The mean nearest-neighbour distance and density shown here for 19 crystals of space group P3m1 that contain carbon were not measured but calculated, with PET-MAD-S 1.6 as implemented in UPET. The mean atomic mass required no calculation of the crystal and was obtained from the formula alone.

```
crystal       mean atomic mass (u)  mean nearest-neighbour distance (Å)  density (g/cm³)
Si3SnC4                       31.4                                1.907              4.4
Si9Ge2PbC12                   31.2                                1.911              4.6
NbVBC                         41.7                                1.968              6.6
Si2GeC                        35.2                                2.035              3.9
Zr2Si6Ge3C5                   39.3                                2.046              4.5
Cr4Mo4CN7                     43.9                                2.078              8.0
TaC                           96.5                                2.078             11.5
Si3Ge2C                       40.3                                2.145              3.8
NbSiGe2Sn2C2                  66.0                                2.157              5.8
TaNbVC3                       60.1                                2.165              9.5
Nb2VCN2                       46.1                                2.174              7.4
TiTaWC3                       74.8                                2.183             11.8
GeSn4C3                       72.9                                2.239              6.5
Ge6SnC                        70.8                                2.297              5.6
Zr2Hf3W3C4                   109.8                                2.351             12.3
Zr5Ge3PbC3                    76.4                                2.370              6.1
Ge2SnPb4C3                   112.9                                2.387              8.3
Ge2Sn3C                       85.6                                2.422              5.8
ScTaInC                       88.2                                2.423              8.8
```

The density ranged from 3.8 g/cm³ for Si3Ge2C to 12.3 g/cm³ for Zr2Hf3W3C4. A tendency was apparent for the density to be higher in crystals whose mean atomic mass was higher. This did not hold for Ge2Sn3C and TaNbVC3. The mean atomic mass of Ge2Sn3C, 85.6 u, exceeded that of TaNbVC3, 60.1 u, but the density of Ge2Sn3C was lower, at 5.8 g/cm³ against 9.5 g/cm³. Ge2Sn3C was less dense than TaNbVC3 even though its atoms were heavier. The explanation was the volume per atom, which was 24.3 Å³ for Ge2Sn3C compared with 10.5 Å³ for TaNbVC3. Another exception involved Ge6SnC and NbVBC. Although Ge6SnC had the higher mean atomic mass, at 70.8 u against 41.7 u for NbVBC, its density of 5.6 g/cm³ was lower than the 6.6 g/cm³ found for NbVBC. The density difference between Ge6SnC and NbVBC arose from the space per atom: the atoms of Ge6SnC occupied 21.1 Å³ and those of NbVBC 10.5 Å³, which more than offset the greater mean atomic mass of Ge6SnC. Averaged over the 4 crystals that contain tantalum, the density was 10.4 g/cm³, compared with 6.2 g/cm³ for the remaining crystals.